Mean nearest-neighbour distance and density of crystals of four elements from calculation

We calculated the mean nearest-neighbour distance and density of 9 crystals of four elements with PBE in SIESTA. The results are collected in the table. Only the chemical formula is needed for the mean atomic mass, so it is not a result of the calculations.

| crystal | structure | mean nearest-neighbour distance (Å) | mean atomic mass (u) | density (g/cm³) |
|---|---|---|---|---|
| MgGaInO4 | R3m | 2.0205 | 38.98 | 5.26 |
| Ca2HfGeO6 | Fm-3m | 2.0955 | 42.73 | 5.77 |
| La2AlBiO6 | P4/mmm | 2.1541 | 60.98 | 6.87 |
| TiTaCN | R3m | 2.1714 | 63.71 | 10.04 |
| LaIr3SiGe | P-6m2 | 2.6246 | 136.05 | 12.80 |
| ZrHfTi6Si8 | Cmmm | 2.6546 | 48.85 | 5.23 |
| In4SbAs2P | Cm | 2.6709 | 95.23 | 5.12 |
| Sr2Zr2P3Cl3 | Amm2 | 2.6829 | 55.70 | 3.71 |
| Ag2SnPbI6 | P4/m | 3.1829 | 130.31 | 4.96 |

In general, the density is lower where the mean nearest-neighbour distance is larger. The tendency fails for LaIr3SiGe and MgGaInO4. Although LaIr3SiGe has the larger mean nearest-neighbour distance, 2.6246 Å against 2.0205 Å, its density of 12.80 g/cm³ is higher than the 5.26 g/cm³ of MgGaInO4. For LaIr3SiGe and In4SbAs2P, the mean nearest-neighbour distance is 2.6246 Å and 2.6709 Å, nearly the same, whereas the density is 12.80 g/cm³ and 5.12 g/cm³.

PBE usually gives volumes slightly larger than measured, and so densities slightly too low.